The following table reports calculated Fermi velocity and volume per atom for 15 crystals that contain iridium. The calculations were made with r2SCAN, and VASP was used throughout.

```
crystal      structure  mean Fermi velocity (×10⁵ m/s)  volume per atom (Å³)
IrPb         NiAs type                           6.717                 21.10
AgIr              Cmmm                           3.819                 15.77
IrMo         CsCl type                           4.230                 15.32
TiIrRuW           P4mm                           3.017                 15.12
AlCuIr    half-Heusler                           5.273                 15.04
PtIrRuW           Pmm2                           3.501                 14.63
CuIrMo2           P4mm                           2.338                 14.44
CuIrW2            Pmm2                           4.186                 14.43
MnIr              Cmmm                           4.591                 14.38
IrRu             P-3m1                           5.378                 13.94
IrRu            P4/mmm                           7.190                 13.92
VIr             P4/mmm                           4.511                 13.71
CoCuRhIr          P3m1                           4.987                 12.96
NbCo2Ir         P4/mmm                           3.519                 12.86
NiIrSi2           P4mm                           4.730                 12.68
```

The volume per atom ranges from 12.68 Å³ for NiIrSi2 to 21.10 Å³ for IrPb. Within this set of crystals, the Fermi velocity shows no evident dependence on the volume per atom. A similar volume per atom, 15.12 Å³ for TiIrRuW and 15.04 Å³ for AlCuIr, is accompanied here by a distinct difference in Fermi velocity, 3.017 ×10⁵ m/s as compared with 5.273 ×10⁵ m/s.